Calculated defect formation energy, maximum shift of a host atom and outward shift of the neighbours of point defects in crystals that contain sodium

Using PET-OMat-S in UPET, the defect formation energy, maximum shift of a host atom and outward shift of the neighbours were calculated for 15 point defects in crystals that contain sodium, and these values make up the table below.

```
crystal	crystal structure	defect	defect formation energy (eV)	max. shift of a host atom (Å)	mean outward shift of neighbours (Å)
NaS	P6_3/mmc	Na vacancy (site 2 of 2), cell of 31 atoms	2.085	0.17	0.02
NaAlGe	P4/nmm	Na vacancy, cell of 23 atoms	0.854	0.11	-0.05
NaLiTa2O4	P-3m1	Na-on-Ta antisite, −0.8% biaxial strain in the (0001) plane, cell of 32 atoms	1.707	0.12	0.06
NaSbO3	Fd-3m	Sb vacancy, cell of 39 atoms	12.994	0.60	0.29
RbNaH2O2	Pm	H vacancy (site 2 of 2), cell of 47 atoms	2.607	1.16	0.82
KNaNbSbO6	F-43m	Na-on-Nb antisite, cell of 40 atoms	11.311	0.34	0.10
Na2LiGaAs2	Cmce	Li-on-Na antisite (site 2 of 2), cell of 24 atoms	0.050	0.06	-0.02
NaO	P-62m	Na vacancy (site 2 of 2), cell of 35 atoms	2.138	0.21	0.18
NaAlSi	P4/nmm	Na vacancy, cell of 23 atoms	1.028	0.13	-0.05
Na6AsPS8	P-4	Na vacancy (site 3 of 4), cell of 31 atoms	2.603	0.39	0.06
Na2S	antifluorite	S vacancy, cell of 47 atoms	0.782	0.11	0.11
NaLiAu2Ge2	Imm2	Au vacancy, cell of 23 atoms	1.184	0.19	0.03
Na2BrCl	P4/mmm	Cl-on-Br antisite, cell of 32 atoms	-0.559	0.07	-0.07
Na3LiI4	P-43m	Li vacancy, cell of 31 atoms	2.984	0.08	0.06
Na6S5O	P31m	Na vacancy (11-fold site), cell of 35 atoms	1.841	0.91	0.87
```

There is a tendency in the table for a larger maximum shift of a host atom to go together with a larger outward shift of the neighbours, even if not every crystal fits it. One exception can be seen when comparing the Au vacancy in NaLiAu2Ge2 with the S vacancy in Na2S. Although the Au vacancy in NaLiAu2Ge2 has the larger maximum shift of a host atom (0.19 Å against 0.11 Å), its outward shift of the neighbours of 0.03 Å is smaller than that of the S vacancy in Na2S, which is 0.11 Å. The mean maximum shift of a host atom of the other crystals is 0.15 Å, while the 6 that contain oxygen reach a mean of 0.56 Å. The defect energies refer to neutral defects, where atoms are exchanged with the pure elements.